**Calculated maximum shift of a host atom, outward shift of the neighbours and maximum gap near the Fermi level of point defects in crystals that contain aluminium**

Listed here are maximum shift of a host atom, outward shift of the neighbours and maximum gap near the Fermi level for 10 point defects in crystals that contain aluminium. They were obtained from calculations with VASP at the PBEsol level.

| crystal | crystal structure | defect | max. shift of a host atom (Å) | mean outward shift of neighbours (Å) | max. gap near the Fermi level (eV) |
|---|---|---|---|---|---|
| AlIn3P4 | P-4m2 | P-on-In antisite (site 1 of 2), cell of 32 atoms | 0.124 | -0.12 | 0.33 |
| Al2GaInP4 | Pm | P-on-Ga antisite, cell of 32 atoms | 0.086 | 0.03 | 0.49 |
| Al2Ga2AsP3 | Amm2 | As vacancy, cell of 31 atoms | 0.304 | -0.29 | 0.52 |
| MgAlGaO4 | Imma | O vacancy (next to 1 Al, 2 Ga and 1 Mg), cell of 27 atoms | 0.139 | -0.06 | 2.00 |
| BaLaAlO4 | I4mm | Al vacancy, cell of 34 atoms | 0.432 | 0.20 | 2.76 |
| AlAsO4 | I-4 | As-on-Al antisite, cell of 30 atoms | 0.731 | 0.03 | 2.91 |
| AlN | wurtzite | Al vacancy, cell of 35 atoms | 0.212 | 0.19 | 3.25 |
| LuScAlInO6 | R3 | In-on-Al antisite, cell of 40 atoms | 0.226 | 0.17 | 3.34 |
| AlTlF4 | I4/mcm | Tl vacancy, cell of 23 atoms | 0.393 | 0.26 | 3.94 |
| Al2SiO5 | Cmcm | Al vacancy, cell of 47 atoms | 0.239 | 0.15 | 4.97 |

At the upper end of the maximum gap near the Fermi level range is the Al vacancy in Al2SiO5 with 4.97 eV. At the lower end is the P-on-In antisite in AlIn3P4 with 0.33 eV. The outward shift of the neighbours and the maximum gap near the Fermi level broadly rise together: a larger outward shift of the neighbours usually comes with a larger maximum gap near the Fermi level. The tendency does not hold for the Al vacancy in BaLaAlO4 compared with the Al vacancy in Al2SiO5. With a larger outward shift of the neighbours (0.20 Å, against 0.15 Å for the Al vacancy in Al2SiO5), the Al vacancy in BaLaAlO4 has a smaller maximum gap near the Fermi level, 2.76 eV against 4.97 eV. A mean maximum gap near the Fermi level of 0.45 eV is found for the 3 crystals that contain phosphorus, and one of 3.31 eV for the rest.